### Values of volume per atom and density in a set of crystals that contain germanium

For 14 crystals that contain germanium, the volume per atom and density were calculated with PET-OMAD-S using UPET, and the results are collected below. Unlike the calculated columns, the mean atomic mass comes from the formula.

| crystal | structure | volume per atom (Å³) | density (g/cm³) | mean atomic mass (u) |
|---|---|---|---|---|
| Pd2GePb | Pmn2_1 | 18.231 | 11.2 | 123.2 |
| W4Si7Ge | Imm2 | 13.567 | 10.2 | 83.7 |
| NiPdGe2 | Pmn2_1 | 14.570 | 8.8 | 77.6 |
| CoGe | C2/m | 12.774 | 8.6 | 65.8 |
| GeSn | P2/c | 22.630 | 7.0 | 95.7 |
| SiGe2PbO8 | Cmm2 | 10.093 | 7.0 | 42.4 |
| ZrNbSiGe | Pmmm | 17.020 | 6.9 | 71.2 |
| ScVGe2 | Pmn2_1 | 16.111 | 6.2 | 60.3 |
| GeSn2C | R3m | 21.613 | 6.2 | 80.5 |
| Zn4SiGe3N8 | P1 | 11.635 | 5.5 | 38.7 |
| ZrSi3Ge2C2 | P3m1 | 14.892 | 4.8 | 43.1 |
| KGeI3 | cubic perovskite | 38.930 | 4.2 | 98.5 |
| Si2GeC5 | Cm | 9.457 | 4.1 | 23.6 |
| Si7Ge2C | Cm | 18.030 | 3.3 | 35.4 |

KGeI3 has the largest volume per atom (38.930 Å³) and Si2GeC5 the smallest volume per atom (9.457 Å³). A larger volume per atom mostly goes with a higher mean atomic mass, though not in every case. Exceptions exist. One is Si7Ge2C, whose volume per atom of 18.030 Å³ is larger than the 13.567 Å³ of W4Si7Ge, while its mean atomic mass of 35.4 u is lower than the 83.7 u of W4Si7Ge.